## Crystals of space group P4_32_12: minimum direct gap, formation energy, lattice parameter a and density

The table below lists minimum direct gap, formation energy, lattice parameter a and density for 7 crystals of space group P4_32_12, calculated with PBEsol in GPAW.

```
crystal  minimum direct gap (eV)  formation energy (eV/atom)  a (Å)  density (g/cm³)
ZnP2                        1.45                      -0.246  5.031             3.64
HgP2                        1.19                      -0.012  5.268             6.38
CdP2                        1.52                      -0.124  5.269             4.24
Ba3Si2                      0.41                      -0.412  6.196             4.80
Ba3Ge2                      0.41                      -0.567  6.247             5.57
Ba3Sn2                      0.56                      -0.695  6.558             5.63
Ba3Pb2                      0.47                      -0.610  6.646             6.92
```

- In most pairs of crystals, the one with the larger lattice parameter a has the lower formation energy.
- The tendency does not hold for HgP2 and ZnP2. Although HgP2 has the larger lattice parameter a, 5.268 Å compared with 5.031 Å, its formation energy of -0.012 eV/atom is higher than the -0.246 eV/atom of ZnP2.
- Averaged over the 3 crystals that contain phosphorus, the formation energy is -0.127 eV/atom. For the rest it is -0.571 eV/atom.
- The formation energy is highest for HgP2, with -0.012 eV/atom, and lowest for Ba3Sn2, with -0.695 eV/atom.